**Computed density of states near the Fermi level and work function for films with (10-10) faces**

For 17 films with (10-10) faces I computed the density of states near the Fermi level and work function with PBE. The calculations were carried out in SIESTA 5.4.2, and the table summarizes the results. The structures used here had been relaxed with PBEsol in advance.

| crystal | crystal structure | film | DOS within 0.2 eV of the Fermi level (states/eV per atom) | work function (eV) |
|---|---|---|---|---|
| LaZnNi(10-10) | P-62m | 12.3 Å | 0.8 | 2.07 |
| CaCdPb(10-10) | P-62m | 20.0 Å | 0.3 | 2.66 |
| Na2Li4InSb(10-10) | R-3m | 6.9 Å | 0.4 | 2.67 |
| ZrHfN2(10-10) | R-3m | 3.7 Å | 0.4 | 2.84 |
| NbN(10-10) | NiAs type | 5.1 Å | 0.8 | 2.98 |
| Zr2TiN3(10-10) | P-3m1 | 5.5 Å | 0.6 | 2.99 |
| Zr2CN(10-10) | R-3m | 5.7 Å | 0.6 | 3.32 |
| ZrRu2(10-10) | P6_3/mmc | 8.9 Å | 1.4 | 3.38 |
| ScTe(10-10) | NiAs type | 14.0 Å | 0.7 | 3.45 |
| Hf2S(10-10) | P6_3/mmc | 5.8 Å | 1.2 | 3.48 |
| VBe2(10-10) | P6_3/mmc | 7.5 Å | 0.6 | 3.87 |
| ScAgGe(10-10) | P-62m | 9.8 Å | 0.6 | 4.06 |
| MnCrTe2(10-10) | P-3m1 | 3.5 Å | 0.7 | 4.25 |
| CoPd(10-10) | R-3m | 4.6 Å | 1.3 | 4.52 |
| ReB2(10-10) | P6_3/mmc | 10.0 Å | 0.3 | 4.63 |
| VP(10-10) | – | 8 Å, P at the surface | 0.9 | 4.64 |
| PtTe2(10-10) | CdI2 type | 14.0 Å | 0.4 | 4.79 |

The densities of states near the Fermi level and work functions in the table do not vary together in any evident manner.